Computed values for crystals that contain aluminium: Debye temperature and shear modulus

Calculations with MACE-MPA-0 in MACE give the Debye temperature and shear modulus for each of the 13 crystals that contain aluminium in the table.

| crystal | elastic Debye temperature (K) | shear modulus (GPa) |
|---|---|---|
| AlInAg2Se4 (Ama2) | 168 | 12 |
| AlGa (R-3m) | 245 | 16 |
| Al4GaSb5 (R3m) | 258 | 25 |
| GaAlSb2 (F-43m) | 249 | 26 |
| AlGa2Sb2As (Cm) | 262 | 28 |
| Ti2AlCo (P4/mmm) | 393 | 43 |
| Al5GaP3N3 (P3m1) | 551 | 52 |
| TiAlIr4 (F-43m) | 268 | 59 |
| ScAl3Ga4O12 (P1) | 618 | 78 |
| Mn6AlGaC2 (Fm-3m) | 561 | 95 |
| AlGa4N5 (I-4) | 625 | 99 |
| Al6Co2RhRu3 (P2/m) | 567 | 119 |
| TiAlWC (P6_3mc) | 527 | 120 |

As a tendency, a higher shear modulus goes with a higher Debye temperature. A few crystals may depart from it. Compare TiAlWC with ScAl3Ga4O12: the shear modulus is higher for TiAlWC (120 GPa) than for ScAl3Ga4O12 (78 GPa), while the Debye temperature of TiAlWC (527 K) is lower than that of ScAl3Ga4O12 (618 K). This is an exception to the tendency. Of the crystals in the table, AlGa4N5 has the highest Debye temperature (625 K) and AlInAg2Se4 has the lowest Debye temperature (168 K).